For 7 crystals that contain oxygen, the table gives the maximum atomic spin moment, density and volume per atom as calculated with PBEsol in VASP 6.6.1.

| crystal | structure | max. spin moment of an atom (μB) | density (g/cm³) | volume per atom (Å³) |
|---|---|---|---|---|
| CoNi4Cu3O8 | R-3m | 0.117 | 6.3 | 10.05 |
| Sc2FeBiO6 | R3 | 3.938 | 6.1 | 12.18 |
| NbFeO4 | I-4m2 | 3.671 | 4.9 | 12.12 |
| Nd2HgGeO6 | P4/mmm | 3.153 | 8.3 | 13.15 |
| Mg2ZnCuO4 | P4mm | 0.459 | 5.3 | 9.42 |
| SrCrO3 | cubic perovskite | 1.549 | 5.7 | 10.85 |
| GdScO3 | P3m1 | 6.766 | 6.7 | 12.44 |

The maximum atomic spin moment ranges from 0.117 μB for CoNi4Cu3O8 to 6.766 μB for GdScO3. Crystals with a larger maximum atomic spin moment mostly have a larger volume per atom as well. One departure is seen for Sc2FeBiO6, whose maximum atomic spin moment of 3.938 μB is larger than the 3.153 μB of Nd2HgGeO6, while its volume per atom of 12.18 Å³ is smaller than the 13.15 Å³ of Nd2HgGeO6.